**On the lattice thermal conductivity at 300 K and longitudinal speed of sound of crystals of three elements**

The table lists the lattice thermal conductivity at 300 K and longitudinal speed of sound of 10 crystals of three elements, calculated with PBEsol in GPAW.

| crystal | structure | lattice thermal conductivity at 300 K (W/(m K)) | longitudinal speed of sound (km/s) |
|---|---|---|---|
| Si7GeC8 | F-43m | 199 | 11.3 |
| ZrSiC2 | P3m1 | 36 | 7.2 |
| LiScS2 | R-3m | 6 | 6.4 |
| LiZnP | half-Heusler | 10 | 6.2 |
| AlInP2 | P-4m2 | 34 | 5.9 |
| BAsO4 | I-4 | 37 | 5.5 |
| NbRhPb | half-Heusler | 12 | 4.6 |
| Li6BiSb | Pmmn | 2 | 3.9 |
| NaLiTe | P4/nmm | 2 | 3.6 |
| NaBeBi | P6_3/mmc | 5 | 3.3 |

Crystals with a higher lattice thermal conductivity at 300 K mostly had a higher longitudinal speed of sound as well. A counterexample was BAsO4 compared with LiScS2. Its lattice thermal conductivity at 300 K of 37 W/(m K) exceeded the 6 W/(m K) of LiScS2, but its longitudinal speed of sound of 5.5 km/s was lower than the 6.4 km/s of LiScS2. For longitudinal speed of sound, the extremes were Si7GeC8 at 11.3 km/s and NaBeBi at 3.3 km/s.